Maximum gap near the Fermi level and substitution energy for point defects in crystals that contain gallium

This table lists maximum gap near the Fermi level and substitution energy for 12 point defects in crystals that contain gallium. All values were calculated with r2SCAN in VASP 6.6.1.

| crystal | crystal structure | defect | max. gap near the Fermi level (eV) | substitution energy (eV) |
|---|---|---|---|---|
| Mg2Al3GaO8 | R-3m | Ge-doped, cell of 28 atoms | 3.516 | 6.52 |
| AlGa5N6 | P3m1 | Cd-doped, cell of 48 atoms | 2.156 | 4.16 |
| ScAlGa4N6 | Cm | S-doped, cell of 36 atoms | 2.487 | 3.25 |
| Al4Ga4As3P5 | Cm | C-doped, cell of 32 atoms | 1.450 | 2.77 |
| GaN | zinc blende | P-doped, cell of 54 atoms | 1.715 | 2.46 |
| Al4GaP5 | Imm2 | Ge-doped, cell of 30 atoms | 1.834 | 2.44 |
| GaP | zinc blende | Mo-doped, cell of 32 atoms | 0.436 | 2.41 |
| Ga2SeS2 | I4_1md | Sn-doped, cell of 30 atoms | 1.070 | 1.88 |
| Ga5InP6 | P3m1 | Ge-doped, cell of 36 atoms | 0.890 | 1.77 |
| GaAgTe2 | I-42d | Li-doped, cell of 32 atoms | 0.820 | 0.27 |
| Ga7Te10 | R32 | Cl-doped, cell of 34 atoms | 1.025 | −0.05 |
| AlGa3Sb4 | Amm2 | As-doped, cell of 32 atoms | 0.378 | −0.24 |

The maximum gaps near the Fermi level mostly follow the substitution energies. A crystal with a higher substitution energy usually has a larger maximum gap near the Fermi level. Compare Mo-doped GaP with Cl-doped Ga7Te10. The substitution energy of Mo-doped GaP, 2.41 eV, is higher than the −0.05 eV of Cl-doped Ga7Te10. The maximum gap near the Fermi level of Mo-doped GaP, 0.436 eV, is smaller than the 1.025 eV of Cl-doped Ga7Te10. This goes against the tendency. All defects are neutral. Their energies refer to atoms exchanged with the pure elements.